### Crystals of space group Cmcm that contain oxygen: density and volume per atom

Using MACE-MPA-0 in MACE 0.3.16, I worked out the density and volume per atom for 11 crystals of space group Cmcm that contain oxygen, and these calculated values make up the table below. The mean atomic mass in the table is not a calculated result, as it follows directly from the chemical formula.

```
crystal	density (g/cm³)	mean atomic mass (u)	volume per atom (Å³)
MnPO4	3.572	25.0	11.62
Y3NbO7	5.232	42.9	13.61
SrSnO3	6.142	50.9	13.75
LaY2TaO7	6.550	55.4	14.05
Sr3Sn2O7	5.775	51.0	14.67
SrPdS2O	4.650	54.8	19.58
K2PbO3	4.681	55.6	19.71
BaPdS2O	5.162	64.8	20.84
KAuO2	5.302	67.0	20.99
Rb2PbO3	5.534	71.0	21.31
Cs2PbO3	6.145	86.8	23.47
```

Of the crystals in the table, Cs2PbO3 has the largest volume per atom (23.47 Å³) and MnPO4 has the smallest volume per atom (11.62 Å³). On the whole, crystals with a higher mean atomic mass also have a larger volume per atom, although the pattern is not perfect. One exception concerns LaY2TaO7 and Sr3Sn2O7. The mean atomic mass is higher for LaY2TaO7 (55.4 u) than for Sr3Sn2O7 (51.0 u), while the volume per atom of LaY2TaO7, at 14.05 Å³, is smaller than that of Sr3Sn2O7, at 14.67 Å³. Although the mean atomic mass of LaY2TaO7 (55.4 u) is very close to that of K2PbO3 (55.6 u), the volume per atom is quite different: 14.05 Å³ against 19.71 Å³.